Calculated shear modulus and transverse speed of sound for crystals that contain protactinium

So what we're looking at is shear modulus and transverse speed of sound for 7 crystals that contain protactinium, all calculated with PBEsol in the unnamed plane-wave code.

| crystal | structure | shear modulus (GPa) | transverse speed of sound (km/s) |
|---|---|---|---|
| PaN | rock salt | 95.43 | 2.6 |
| PaYO4 | I4_1/amd | 89.22 | 3.3 |
| PaPt3 | P6_3/mmc | 66.27 | 1.9 |
| PaN | NiAs type | 63.67 | 2.2 |
| PaSb2 | P4/nmm | 45.41 | 2.1 |
| PaN | wurtzite | 42.81 | 1.9 |
| PaInRu2 | Heusler | 24.87 | 1.4 |

If you sort by transverse speed of sound, you'll see that the shear modulus mostly goes up along with it, so a higher transverse speed of sound tends to come with a higher shear modulus. Not every crystal fits, though. PaSb2 has a transverse speed of sound of 2.1 km/s against 1.9 km/s for PaPt3, but its shear modulus, at 45.41 GPa, is lower than the 66.27 GPa of PaPt3. The transverse speed of sound spans from 1.4 km/s for PaInRu2 up to 3.3 km/s for PaYO4.